For 11 crystals of space group Pmm2 that contain selenium, the density, lattice parameter a and minimum optical phonon frequency were calculated at the PET-OMat-S level using UPET. The results are collected in the following table.

```
crystal      density (g/cm³)  a (Å)  min. optical phonon at Γ (cm⁻¹)
MgHgTeSe                5.58  4.524                               28
MgCdTeSe                4.49  4.496                               47
RbLuTeSe                4.35  4.492                               25
SnPb3TeSe2S             7.29  4.376                              -62
Pb2SeS                  7.58  4.315                              -38
Cd3HgSe2S2              5.59  4.304                               28
MgZnTeSe                4.31  4.294                               57
SnPbSeS                 6.42  4.224                             -110
Mg3HgSe2S2              3.98  4.192                               36
Zn3HgSe2S2              5.49  4.018                               33
BePbSeS                 5.49  3.774                               72
```

A higher density mostly goes with a lower minimum optical phonon frequency in this table. An exception: BePbSeS has a higher density than Mg3HgSe2S2 (5.49 g/cm³ and 3.98 g/cm³), but the minimum optical phonon frequency of BePbSeS, 72 cm⁻¹, is higher than that of Mg3HgSe2S2, 36 cm⁻¹.

A further exception is Zn3HgSe2S2. Its density is higher than that of RbLuTeSe (5.49 g/cm³ against 4.35 g/cm³), yet its minimum optical phonon frequency is higher (33 cm⁻¹ against 25 cm⁻¹). Of the crystals in the table, 4 contain lead. Their mean minimum optical phonon frequency is -34 cm⁻¹, against 36 cm⁻¹ for the others. The table of phonon frequencies should be read with one convention in mind: a negative value marks an imaginary frequency. Where such a value occurs, the structure is not stable in this form. Whether every crystal in the list can be made is not decided by such calculations. Some of them are purely hypothetical.